Calculated values of work function and density of states near the Fermi level are given below for 8 films that contain silicon. All were obtained with WC using SIESTA 5.4.2. Prior to these calculations, all structures were relaxed using PBEsol.

```
crystal         crystal structure                     film  work function (eV)  DOS within 0.2 eV of the Fermi level (states/eV per atom)
BaSrSi4(100)                I-4m2                    6.7 Å               2.796                                                       0.40
Co3Pt2Si4(110)                  –  11 Å, Pt at the surface               5.120                                                       0.64
TiSi2(100)                   Fddd                    4.8 Å               3.688                                                       0.62
WMoSi4(110)                  Cmme                    3.9 Å               4.940                                                       0.52
NiSi(100)                    Pnma                    7.7 Å               4.730                                                       0.57
BaCaSi4(110)               C222_1                   19.5 Å               2.383                                                       0.28
TiPdSi2(010)               Pmc2_1                    9.5 Å               4.596                                                       0.56
WSiC2(11-20)                  R3m                    7.7 Å               4.552                                                       0.40
```

Among the crystals listed, Co3Pt2Si4(110) has the highest density of states near the Fermi level, at 0.64 states/eV per atom, and BaCaSi4(110) the lowest, at 0.28 states/eV per atom. The work function is mostly larger where the density of states near the Fermi level is higher. Against this trend, the work function of TiSi2(100) (3.688 eV) is smaller than that of WMoSi4(110) (4.940 eV), even though the density of states near the Fermi level of TiSi2(100) (0.62 states/eV per atom) is higher than that of WMoSi4(110) (0.52 states/eV per atom).